# Point defects in crystals that contain niobium, computed gap between filled and empty levels, maximum atomic spin moment, distance to the site's neighbours and change in volume per atom

This table holds calculated gap between filled and empty levels, maximum atomic spin moment, distance to the site's neighbours and change in volume per atom for 8 point defects in crystals that contain niobium. The calculations used PBEsol as implemented in VASP.

```
crystal,crystal structure,defect,gap between filled and empty levels (eV),max. spin moment of an atom (μB),mean distance to neighbours (Å),change in volume (%)
Li2NbBiO6,R-3,"Hf-doped, cell of 40 atoms",0.00,0.061,2.05,1.08
Na2TaNbO6,R3,"Hf-doped, cell of 40 atoms",0.00,0.095,2.07,0.85
Ba4Nb2O9,P6_3/m,"Zr-doped, cell of 30 atoms",0.00,0.136,1.99,1.35
LaYNb2O8,C2,12.5% P,0.04,0.272,2.51,12.16
NbSi2BiO8,I-4m2,"F-doped, cell of 36 atoms",0.00,0.324,1.67,1.79
TaNbO5,P2/m,5% As,0.53,0.364,2.64,-0.91
Li2NbAgS4,P-42m,12.5% Br,0.22,0.431,2.77,2.00
TiNbSbO6,P-1,4.17% N,0.65,0.490,2.06,0.79
```

A larger maximum atomic spin moment mostly goes with a larger gap between filled and empty levels in this table. F-doped NbSi2BiO8 has a larger maximum atomic spin moment than LaYNb2O8 with 12.5% P (0.324 μB against 0.272 μB). Its gap between filled and empty levels is nevertheless smaller: 0.00 eV against 0.04 eV.